Point defects in crystals that contain molybdenum, with calculated defect formation energy, outward shift of the neighbours, gap between filled and empty levels and maximum shift of a host atom

For 11 point defects in crystals that contain molybdenum, the defect formation energy, outward shift of the neighbours, gap between filled and empty levels and maximum shift of a host atom were calculated with PBE+D3(BJ), using VASP. The results are given in the following table.

| crystal | crystal structure | defect | defect formation energy (eV) | mean outward shift of neighbours (Å) | gap between filled and empty levels (eV) | max. shift of a host atom (Å) |
|---|---|---|---|---|---|---|
| W3MoSe8 | P-6m2 | W vacancy (site 1 of 2), cell of 35 atoms | 4.9 | 0.0 | 0.00 | 0.05 |
| WMoTeS3 | P3m1 | Mo-on-W antisite, cell of 24 atoms | −0.4 | 0.0 | 0.26 | 0.01 |
| MoSeS | P-6m2 | Se-on-S antisite, cell of 24 atoms | 0.5 | 0.0 | 0.70 | 0.03 |
| W2Mo2TeSe7 | P3m1 | W-on-Mo antisite (next to 3 Se and 3 Te), cell of 36 atoms | 0.5 | 0.0 | 0.65 | 0.01 |
| W2Mo2Se7S | P3m1 | Se-on-Mo antisite (site 2 of 2), cell of 36 atoms | 5.0 | 0.2 | 0.00 | 0.20 |
| WMoSeS3 | P3m1 | W-on-Mo antisite (next to 6 S), cell of 36 atoms | 0.2 | 0.0 | 0.62 | 0.00 |
| WMoSe4 | P-6m2 | Mo-on-W antisite, +0.75% biaxial strain in the (0001) plane, cell of 24 atoms | −0.4 | 0.0 | 0.76 | 0.01 |
| W3MoSe2S6 | Cm | S vacancy (site 5 of 6), cell of 35 atoms | 3.3 | 0.0 | 0.48 | 0.09 |
| Mo2TeSe3 | P3m1 | Se-on-Mo antisite (next to 6 Se), cell of 24 atoms | 4.7 | 0.1 | 0.00 | 0.22 |
| WMoO4 | P-6m2 | Mo-on-W antisite, cell of 24 atoms | 0.0 | 0.0 | 0.49 | 0.01 |
| WMoSe2S2 | P-6m2 | Se-on-Mo antisite, cell of 24 atoms | 5.4 | 0.2 | 0.00 | 0.46 |

In general, the defect formation energy is lower where the gap between filled and empty levels is larger. Compared with the Mo-on-W antisite in WMoTeS3, the Se-on-S antisite in MoSeS has a larger gap between filled and empty levels, 0.70 eV against 0.26 eV. Its defect formation energy, however, is higher: 0.5 eV against −0.4 eV.

Energies are stated for neutral defects, where atoms are exchanged with the pure elements.